Calculated values (LDA+U, SIESTA 5.4.2) of the mean nearest-neighbour distance, effective electron mass and density are tabulated for 8 crystals that contain titanium. Values of mean atomic mass follow directly from the chemical formula.

| crystal | mean nearest-neighbour distance (Å) | mean atomic mass (u) | electron mass (mₑ) | density (g/cm³) |
|---|---|---|---|---|
| ZrTiPb2O6 (Pmm2) | 2.05 | 65 | 0.30 | 8.2 |
| SrCaTiPbO6 (I-4) | 2.07 | 48 | 0.41 | 6.3 |
| ZrTiSn2O6 (P4mm) | 2.01 | 47 | 0.30 | 6.0 |
| HfTiGe2O6 (Amm2) | 1.91 | 47 | 0.52 | 6.2 |
| ZrHfTiGeO8 (P2) | 1.93 | 43 | 1.09 | 5.8 |
| Ca2TiPbO6 (I4/m) | 2.05 | 43 | 0.41 | 5.8 |
| MgTiO3 (R3c) | 1.91 | 24 | 1.59 | 4.0 |
| Li8TiSnO8 (Amm2) | 1.89 | 19 | 0.76 | 3.2 |

A larger effective electron mass tends to go with a lower mean atomic mass, though not in every case. An exception is SrCaTiPbO6: its effective electron mass is larger than that of ZrTiSn2O6 (0.41 mₑ against 0.30 mₑ), yet its mean atomic mass is higher (48 u against 47 u). A mean effective electron mass of 0.37 mₑ is found for the 3 crystals that contain lead, against 0.85 mₑ for the rest.